Calculated band gap and effective hole mass for sheets that contain aluminium

The following table covers 8 sheets that contain aluminium. It shows their calculated band gap and effective hole mass, obtained with GLLB-SC in GPAW 26.7.0. The atomic positions and cell shapes had already been relaxed with r2SCAN. The present calculations start from those structures.

```
crystal,band gap (eV),hole mass (mₑ)
Al2TeS,2.176,0.231
Al8Te4SeS3,2.274,0.235
Al4Te2SeS,2.452,0.240
Al8Te4Se3S,2.636,0.246
Al2TeSe,2.816,0.256
Al4TeSeS2,2.625,0.263
Al4TeSe2S,2.770,0.266
AlN,6.183,2.046
```

The effective hole mass is largest for AlN (2.046 mₑ) and smallest for Al2TeS (0.231 mₑ). The band gap and the effective hole mass tend to move together. A crystal with a larger band gap usually has a larger effective hole mass as well. The tendency does not hold everywhere. Take Al8Te4Se3S and Al4TeSeS2. The band gap of Al8Te4Se3S is 2.636 eV and that of Al4TeSeS2 is 2.625 eV, so Al8Te4Se3S has the larger band gap. Even so, the effective hole mass of Al8Te4Se3S is smaller than that of Al4TeSeS2, 0.246 mₑ compared with 0.263 mₑ.